**Table of surface energy and mean nearest-neighbour distance for films with (0001) faces**

The table lists surface energy and mean nearest-neighbour distance for 11 films with (0001) faces, calculated with SevenNet-l3i5 in SevenNet.

| crystal | crystal structure | film | surface energy (J/m²) | mean nearest-neighbour distance (Å) |
|---|---|---|---|---|
| InCu3O2(0001) | R-3m | 6.5 Å | 0.16 | 1.91 |
| EuCd2As2(0001) | P-3m1 | 7.3 Å | 0.39 | 2.79 |
| Mg2Pt3O8(0001) | R-3m | 14.5 Å | 0.55 | 2.04 |
| Zr3C2(0001) | R-3c | 8.0 Å | 0.74 | 2.26 |
| MgAl2(0001) | CdI2 type | 21.5 Å | 0.82 | 2.90 |
| Cu3Sn(0001) | P6_3/mmc | 4.3 Å | 0.83 | 2.61 |
| ScInO3(0001) | R-3 | 9.6 Å | 1.00 | 2.08 |
| MgTiO3(0001) | R-3 | 4.6 Å | 1.03 | 1.92 |
| Mn3Ge(0001) | P6_3/mmc | 4.1 Å | 1.69 | 2.53 |
| AlRh3(0001) | P6_3/mmc | 6.5 Å | 1.78 | 2.68 |
| Fe(0001) | hcp | 21.1 Å | 1.98 | 2.40 |

These entries show no clear dependence of the surface energy on the mean nearest-neighbour distance. The surface energy is highest for Fe(0001) (1.98 J/m²) and lowest for InCu3O2(0001) (0.16 J/m²).